### Computed maximum atomic spin moment and density of states near the Fermi level of selected point defects in crystals that contain nickel

For 7 point defects in crystals that contain nickel, the maximum atomic spin moment and density of states near the Fermi level were calculated with optB88-vdW using VASP, and the results are collected in the table below. Each crystal structure was first relaxed with r2SCAN, and the calculations were then performed on the relaxed structures.

| crystal | crystal structure | defect | max. spin moment of an atom (μB) | DOS within 0.4 eV of the Fermi level (states/eV per atom) |
|---|---|---|---|---|
| CoNiB | Ima2 | 25% Mn | 2.6 | 0.90 |
| Al2NiO4 | spinel | Zn-doped, cell of 56 atoms | 1.7 | 0.31 |
| Ni | fcc | Nb-doped, cell of 27 atoms | 0.6 | 1.48 |
| Ni4PdPt2 | R3m | 25% Al | 0.7 | 1.26 |
| MnZnNi6 | P4/mmm | Ni vacancy (site 2 of 2), cell of 31 atoms | 3.2 | 1.20 |
| Al4CoNi3 | P4/mmm | Au-doped, cell of 64 atoms | 0.5 | 0.49 |
| CaNi3O4 | Pm-3n | Ni vacancy, cell of 31 atoms | 0.3 | 0.46 |

No clear trend links the density of states near the Fermi level to the maximum atomic spin moment in these results. Of the crystals in the table, Nb-doped Ni has the highest density of states near the Fermi level (1.48 states/eV per atom) and Zn-doped Al2NiO4 the lowest density of states near the Fermi level (0.31 states/eV per atom).